We calculated the mean nearest-neighbour distance, basal-plane Drude plasma energy, basal-plane product of resistivity and mean free path and density of 6 crystals of space group P4/mmm with PBEsol, using VASP, and collect the values below.

| crystal | mean nearest-neighbour distance (Å) | basal-plane Drude plasma energy (eV) | basal-plane product of resistivity and mean free path (×10⁻¹⁶ Ω m²) | density (g/cm³) |
|---|---|---|---|---|
| NbRh | 2.7684 | 7.68 | 5.7 | 10.62 |
| RbBi | 3.4956 | 7.06 | 12.4 | 6.93 |
| TiCu | 2.6850 | 6.81 | 4.7 | 6.76 |
| Ti3In | 2.7994 | 3.87 | 8.1 | 6.11 |
| Al2NiCu | 2.4975 | 6.89 | 10.0 | 5.96 |
| NiRuSi4 | 2.3531 | 5.43 | 11.2 | 5.43 |

Crystals with a larger mean nearest-neighbour distance mostly have a higher density as well. An exception appears between RbBi (mean nearest-neighbour distance 3.4956 Å, density 6.93 g/cm³) and NbRh (mean nearest-neighbour distance 2.7684 Å, density 10.62 g/cm³). The mean nearest-neighbour distance is larger for RbBi, but its density is lower. NbRh and Ti3In have nearly the same mean nearest-neighbour distance, 2.7684 Å and 2.7994 Å, but clearly different densities, 10.62 g/cm³ and 6.11 g/cm³.